Properties of crystals of three elements: Fermi velocity and density of states near the Fermi level

In the following table, 12 crystals of three elements are compared by their Fermi velocity and density of states near the Fermi level, as calculated with PBEsol in GPAW 26.7.0. The mean atomic mass is not a calculated result but follows directly from the chemical formula.

| crystal | mean Fermi velocity (×10⁵ m/s) | DOS within 0.2 eV of the Fermi level (states/eV per atom) | mean atomic mass (u) |
|---|---|---|---|
| MnFe2Co (P4/mmm) | 2.1 | 1.117 | 56 |
| FePdPt2 (I4/mmm) | 3.3 | 0.915 | 138 |
| CrNiSe2 (P-3m1) | 3.3 | 0.624 | 67 |
| AlCoCu2 (Immm) | 3.3 | 0.689 | 53 |
| Ta2CoCu (P4/mmm) | 3.4 | 1.050 | 121 |
| Hf2VRu (P4/mmm) | 3.5 | 1.292 | 127 |
| TaAl2Co (P4/mmm) | 3.7 | 0.684 | 73 |
| ScNi2Sb (Heusler) | 3.7 | 0.481 | 71 |
| NbRuN (P3m1) | 4.2 | 0.682 | 69 |
| CdHgS2 (P4/mmm) | 5.3 | 0.253 | 94 |
| HfInCu2 (Heusler) | 7.5 | 0.315 | 105 |
| SrTlHg2 (Heusler) | 8.8 | 0.505 | 173 |

As a rule, though with some exceptions, the density of states near the Fermi level is lower for crystals whose Fermi velocity is higher. Compared with FePdPt2, Hf2VRu has a higher Fermi velocity (3.5 ×10⁵ m/s versus 3.3 ×10⁵ m/s) but a higher density of states near the Fermi level (1.292 states/eV per atom versus 0.915 states/eV per atom), contrary to the general pattern. For the 4 crystals that contain cobalt, the mean Fermi velocity comes to 3.1 ×10⁵ m/s, whereas the other crystals average 5.0 ×10⁵ m/s. Of the crystals listed, SrTlHg2 has the highest Fermi velocity, at 8.8 ×10⁵ m/s, and MnFe2Co has the lowest, at 2.1 ×10⁵ m/s.